Calculated values of defect formation energy and maximum shift of a host atom for gallium vacancies

This table gives the defect formation energy and maximum shift of a host atom of 6 gallium vacancies. All values were calculated with PBEsol using VASP.

| crystal | crystal structure | defect | defect formation energy (eV) | max. shift of a host atom (Å) |
|---|---|---|---|---|
| Zr2GaBiTe2 | P-4m2 | Ga vacancy, cell of 23 atoms | 0.636 | 0.1 |
| AlGa3As2N2 | Cmm2 | Ga vacancy (site 2 of 2), cell of 31 atoms | 1.198 | 0.6 |
| AlGa7Au4 | Amm2 | Ga vacancy (site 2 of 5), cell of 23 atoms | 1.221 | 0.1 |
| Ga5As4P | R3m | Ga vacancy (site 4 of 5), cell of 29 atoms | 3.136 | 0.3 |
| Ga2AsP | R3m | Ga vacancy (next to 1 As and 3 P), cell of 31 atoms | 3.741 | 0.4 |
| AlGaInN3 | P3m1 | Ga vacancy, cell of 23 atoms | 5.203 | 0.1 |

Within this set, the defect formation energy and the maximum shift of a host atom vary without any evident connection. Of the crystals in the table, 3 contain arsenic. Their mean maximum shift of a host atom is 0.4 Å, while that of the others is 0.1 Å. Each defect is neutral. Atoms added or removed are exchanged with the pure elements, and the energies are given on that basis.